### Table of maximum atomic spin moment and distance to the site's neighbours for gold-doped crystals

We calculated the maximum atomic spin moment and distance to the site's neighbours of 12 gold-doped crystals with r2SCAN+rVV10, using the unnamed code, and collected the results in this table.

```
crystal    crystal structure                      defect  max. spin moment of an atom (μB)  mean distance to neighbours (Å)
HgCN2                 P2_1/c  Au-doped, cell of 32 atoms                              0.17                             1.98
BaZr2SnO6               Pmm2  Au-doped, cell of 40 atoms                              0.21                             2.34
Si3N4                 P6_3/m  Au-doped, cell of 42 atoms                              0.24                             2.04
SnS2                  P6_3mc  Au-doped, cell of 54 atoms                              0.25                             2.51
Si2N2O                Cmc2_1  Au-doped, cell of 40 atoms                              0.27                             2.05
Ge3N4                 P6_3/m  Au-doped, cell of 42 atoms                              0.31                             2.08
ZnAlGaO4                Imma  Au-doped, cell of 28 atoms                              0.41                             2.12
GaN              zinc blende  Au-doped, cell of 32 atoms                              0.46                             2.17
Al4CoNi3              P4/mmm  Au-doped, cell of 64 atoms                              1.23                             2.58
VPt3                  I4/mmm  Au-doped, cell of 32 atoms                              1.38                             2.77
Fe                       fcc  Au-doped, cell of 27 atoms                              2.95                             2.62
FeNi3             Cu3Au type  Au-doped, cell of 32 atoms                              3.22                             2.56
```

There is a general tendency here: the maximum atomic spin moment is mostly larger where the distance to the site's neighbours is larger. Not every pair fits. The distance to the site's neighbours of Au-doped BaZr2SnO6 is larger than that of Au-doped Si2N2O (2.34 Å against 2.05 Å), and still the maximum atomic spin moment of Au-doped BaZr2SnO6 is smaller (0.21 μB against 0.27 μB).